For each of 13 films with (010) faces, the table gives work function and surface energy. The values come from calculations with PBE, carried out in Quantum ESPRESSO.

\begin{tabular}{lrrrr}
\hline
crystal & crystal structure & film & work function (eV) & surface energy (J/m²) \\
\hline
CuSe2(010) & Pnnm & 12.5 Å & 5.096 & 0.14 \\
InSb(010) & Pmmn & 15.0 Å & 4.322 & 0.29 \\
BiSb(010) & P2\_1/m & 13.4 Å & 4.064 & 0.36 \\
InS(010) & Pnnm & 16.0 Å & 4.444 & 0.76 \\
NiGe(010) & Pnma & 5.2 Å & 4.443 & 1.37 \\
HfMo(010) & Cmmm & 12.3 Å & 4.028 & 1.58 \\
ZrSiGe(010) & Fdd2 & 6.8 Å & 3.560 & 1.59 \\
NiSi(010) & Pmmn & 8.2 Å & 4.854 & 1.59 \\
TaNb2C3(010) & Immm & 4.5 Å & 3.321 & 1.61 \\
Ti3MoN2(010) & Imm2 & 4.2 Å & 3.284 & 1.80 \\
W3Si5Ge(010) & Fmm2 & 13.8 Å & 4.356 & 2.32 \\
RhRu3(010) & Pmmn & 4.3 Å & 5.066 & 2.46 \\
VNiPt(010) & Imm2 & 3.7 Å & 4.656 & 2.69 \\
\hline
\end{tabular}

- A relation between surface energy and work function cannot be made out from these values.
- Although HfMo(010) and NiSi(010) are close in surface energy, at 1.58 J/m² and 1.59 J/m², they differ clearly in work function, at 4.028 eV and 4.854 eV.
- The surface energy is highest for VNiPt(010) (2.69 J/m²) and lowest for CuSe2(010) (0.14 J/m²).